# Calculated surface energy, electron affinity and minimum direct gap for films that contain aluminium

Let's start with the table. It holds the surface energy, electron affinity and minimum direct gap of 9 films that contain aluminium, all computed with r2SCAN+D3(BJ) in the unnamed plane-wave code.

```
crystal,crystal structure,film,surface energy (J/m²),electron affinity (eV),minimum direct gap (eV)
AlN(11-20),P6_3/mmc,9.9 Å,2.52,2.2,2.6
Al3GaO6(11-20),R-3,9.8 Å,1.96,3.7,4.3
ScAl2InN4(11-20),P3m1,6.6 Å,1.82,3.1,1.8
NbAlO4(010),Pbcn,11.3 Å,1.43,3.9,3.3
AlCuO2(10-10),P6_3/mmc,12.3 Å,1.43,3.1,2.4
GaAlP2(110),I-42d,9.6 Å,1.14,4.5,1.8
Al2GaAsP2(010),Imm2,3.9 Å,0.87,3.5,2.4
AlGaInAs3(010),Imm2,8.3 Å,0.83,3.9,1.6
Al2SbP(11-20),R3m,10.3 Å,0.79,4.4,1.2
```

Of all the crystals here, GaAlP2(110) has the largest electron affinity, at 4.5 eV, and AlN(11-20) has the smallest, at 2.2 eV. In general, a higher surface energy comes with a smaller electron affinity in this table, with some exceptions. One pair that breaks the pattern is Al3GaO6(11-20) and AlCuO2(10-10). The surface energy of Al3GaO6(11-20) is 1.96 J/m² and that of AlCuO2(10-10) is 1.43 J/m², yet the electron affinity of Al3GaO6(11-20), 3.7 eV, is larger than the 3.1 eV of AlCuO2(10-10). Look also at NbAlO4(010) and Al2GaAsP2(010). Here NbAlO4(010) has the higher surface energy, 1.43 J/m² against 0.87 J/m², while its electron affinity, at 3.9 eV, is larger than that of Al2GaAsP2(010), which is 3.5 eV. A quick split helps here: the 3 crystals that contain phosphorus come to 4.1 eV in mean electron affinity, the others to 3.3 eV.